# Longitudinal speed of sound and volume per atom calculated for crystals of space group I-4m2 that contain carbon

The longitudinal speed of sound and volume per atom shown here were obtained from PET-OMAD-S calculations in UPET for 12 crystals of space group I-4m2 that contain carbon.

| crystal | longitudinal speed of sound (km/s) | volume per atom (Å³) |
|---|---|---|
| TiSi2C3 | 9.23 | 11.2 |
| TiNbCN | 8.52 | 10.3 |
| Si3GeC2 | 8.18 | 13.2 |
| TaSi2C3 | 6.96 | 11.6 |
| TiTa2NbC4 | 6.80 | 10.7 |
| TiMoC | 6.49 | 12.6 |
| W2Si3C5 | 6.30 | 11.3 |
| WMoC | 5.96 | 12.2 |
| VWC | 5.50 | 11.6 |
| Si2Ge2SnC | 5.19 | 18.8 |
| Ge4SnC | 4.59 | 20.3 |
| Ge2SnPb2C | 3.29 | 25.8 |

The highest longitudinal speed of sound in the table was found for TiSi2C3, at 9.23 km/s, while the lowest longitudinal speed of sound was that of Ge2SnPb2C, at 3.29 km/s. When the crystals were compared, those with a larger volume per atom mostly had a lower longitudinal speed of sound. This did not hold for Si3GeC2 and W2Si3C5. The volume per atom of Si3GeC2 was larger, 13.2 Å³ against 11.3 Å³, yet its longitudinal speed of sound was higher, 8.18 km/s against 6.30 km/s. TiSi2C3 (11.2 Å³) and W2Si3C5 (11.3 Å³) were nearly matched in volume per atom, but not in longitudinal speed of sound, where TiSi2C3 had 9.23 km/s and W2Si3C5 had 6.30 km/s.